**Calculated mean nearest-neighbour distance and maximum atomic spin moment for crystals that contain zinc**

Below are 8 crystals that contain zinc. Their mean nearest-neighbour distance and maximum atomic spin moment come from PBE calculations carried out in VASP.

\begin{tabular}{lrr}
\hline
crystal & mean nearest-neighbour distance (Å) & max. spin moment of an atom (μB) \\
\hline
EuZnS2 (R-3m) & 2.7005 & 6.6 \\
MnZnTeO (P3m1) & 2.1926 & 4.4 \\
Mn2ZnPd (P4/mmm) & 2.6634 & 3.7 \\
Zn4Cr3Cu (Im-3m) & 2.6380 & 3.2 \\
MnZn3 (R-3m) & 2.6731 & 2.9 \\
ZnNiC2O6 (R-3) & 1.4621 & 1.6 \\
Zn5CuO6 (P31m) & 1.9975 & 0.6 \\
Zn3CuO4 (P3m1) & 1.9867 & 0.2 \\
\hline
\end{tabular}

EuZnS2 has the largest mean nearest-neighbour distance in the table, 2.7005 Å, and ZnNiC2O6 the smallest, 1.4621 Å. A larger mean nearest-neighbour distance tends to go with a larger maximum atomic spin moment in this table. For MnZn3 and MnZnTeO, the mean nearest-neighbour distance is 2.6731 Å and 2.1926 Å, and the maximum atomic spin moment is 2.9 μB and 4.4 μB. Here the crystal with the larger mean nearest-neighbour distance has the smaller maximum atomic spin moment, against the tendency. The mean nearest-neighbour distance is 2.7005 Å for EuZnS2 and 2.6731 Å for MnZn3, nearly the same. The maximum atomic spin moment, however, is 6.6 μB for EuZnS2 and 2.9 μB for MnZn3.